The work function, band gap and surface energy of films with (11-20) faces

For 8 films with (11-20) faces, the work function, band gap and surface energy were calculated with LDA using SIESTA, and the results are collected in the following table.

| crystal | crystal structure | film | work function (eV) | band gap (eV) | surface energy (J/m²) |
|---|---|---|---|---|---|
| GeSnSb2(11-20) | R3m | 9.7 Å | 4.58 | 0.00 | 0.477 |
| AlP(11-20) | NiAs type | 7.2 Å | 5.60 | 0.00 | 1.026 |
| BeGeAs2(11-20) | R3m | 5.7 Å | 5.50 | 0.00 | 1.042 |
| GeSn2C(11-20) | P3m1 | 5.9 Å | 4.25 | 0.00 | 0.552 |
| HfTiN2(11-20) | P-6m2 | 6.0 Å | 3.40 | 0.00 | 3.312 |
| LiIr(11-20) | WC type | 4.0 Å | 3.59 | 0.00 | 2.743 |
| TiS(11-20) | WC type | 11.3 Å | 3.59 | 0.00 | 2.257 |
| ZrTiN2(11-20) | R-3m | 4.6 Å | 3.03 | 0.00 | 3.297 |

Of all the entries, GeSnSb2(11-20) shows the lowest surface energy and HfTiN2(11-20) the highest, with values of 0.477 J/m² and 3.312 J/m² respectively. A larger work function usually goes together with a lower surface energy in this table. Not every pair follows this rule. With 5.60 eV against 4.58 eV, AlP(11-20) has a larger work function than GeSnSb2(11-20), but its surface energy is higher: 1.026 J/m² compared with 0.477 J/m².